**Crystals with the antifluorite structure: band gaps**

Let's look at 10 crystals with the antifluorite structure. We use FLEUR MaX-R8.1 with WC to calculate their band gaps, and the table sums them up. Before these calculations, we relax the crystal structures with a different method, PBEsol. One column is not a calculated result: the mean atomic mass, which we read off the formula.

```json
[
  {"crystal": "Ir2P", "band gap (eV)": 0.000, "mean atomic mass (u)": 138},
  {"crystal": "In2Sn", "band gap (eV)": 0.000, "mean atomic mass (u)": 116},
  {"crystal": "Al2Pt", "band gap (eV)": 0.000, "mean atomic mass (u)": 83},
  {"crystal": "Rb2S", "band gap (eV)": 2.080, "mean atomic mass (u)": 68},
  {"crystal": "Ti2Ni", "band gap (eV)": 0.000, "mean atomic mass (u)": 51},
  {"crystal": "Li2Te", "band gap (eV)": 2.334, "mean atomic mass (u)": 47},
  {"crystal": "Li2Se", "band gap (eV)": 2.809, "mean atomic mass (u)": 31},
  {"crystal": "Li2S", "band gap (eV)": 3.201, "mean atomic mass (u)": 15},
  {"crystal": "Be2C", "band gap (eV)": 1.120, "mean atomic mass (u)": 10},
  {"crystal": "Li2O", "band gap (eV)": 4.905, "mean atomic mass (u)": 10}
]
```

The band gap decreases all the way along this series, where only one element moves down its group: Li2O 4.905 eV, Li2S 3.201 eV, Li2Se 2.809 eV, Li2Te 2.334 eV. The table shows a clear tendency. Crystals whose mean atomic mass is higher mostly have a band gap that is smaller. Li2Se breaks this: its mean atomic mass is 31 u against 10 u for Be2C, so it has the higher mean atomic mass, yet its band gap of 2.809 eV is larger than the 1.120 eV of Be2C. We get a mean band gap of 3.312 eV for the 4 crystals that contain lithium and 0.533 eV for all the others.